Films that contain barium: mean nearest-neighbour distance, surface energy and band gap

The table lists the mean nearest-neighbour distance, surface energy and band gap of 10 films that contain barium. The values were calculated with LDA in GPAW 26.7.0.

```
crystal        crystal structure    film  mean nearest-neighbour distance (Å)  surface energy (J/m²)  band gap (eV)
BaCO3(001)                  Pnma   8.9 Å                               1.5525                   0.65           3.62
Ba2SnO4(001)              I4/mmm   6.6 Å                               2.2566                   0.64           2.48
BaCuP(11-20)            P6_3/mmc   4.1 Å                               2.4657                   0.82           0.74
BaCuTeF(100)              P4/nmm   6.5 Å                               2.5173                   0.57           0.76
BaZn2As2(010)               Pnma   4.2 Å                               2.5393                   0.75           0.86
BaSnS2(010)               P2_1/c  17.8 Å                               2.6643                   0.29           1.62
BaSi2(11-20)              P6/mmm   6.1 Å                               2.7179                   0.68           0.00
BaS(110)               rock salt   8.9 Å                               2.9873                   0.77           1.94
Ba2PCl(11-20)               R-3m  11.4 Å                               3.0676                   0.71           0.65
BaPb3(0001)                 R-3m   5.7 Å                               3.2681                   0.46           0.00
```

The table shows a tendency. The larger the band gap, the smaller the mean nearest-neighbour distance, in most cases. BaS(110) goes against this tendency when set beside BaCuP(11-20). Its band gap is larger (1.94 eV against 0.74 eV). Its mean nearest-neighbour distance is larger (2.9873 Å against 2.4657 Å). BaSnS2(010) is another exception. Its band gap of 1.62 eV is larger than that of BaCuTeF(100) (0.76 eV), yet its mean nearest-neighbour distance of 2.6643 Å is larger than the 2.5173 Å of BaCuTeF(100). The mean nearest-neighbour distance ranges from 1.5525 Å for BaCO3(001) to 3.2681 Å for BaPb3(0001).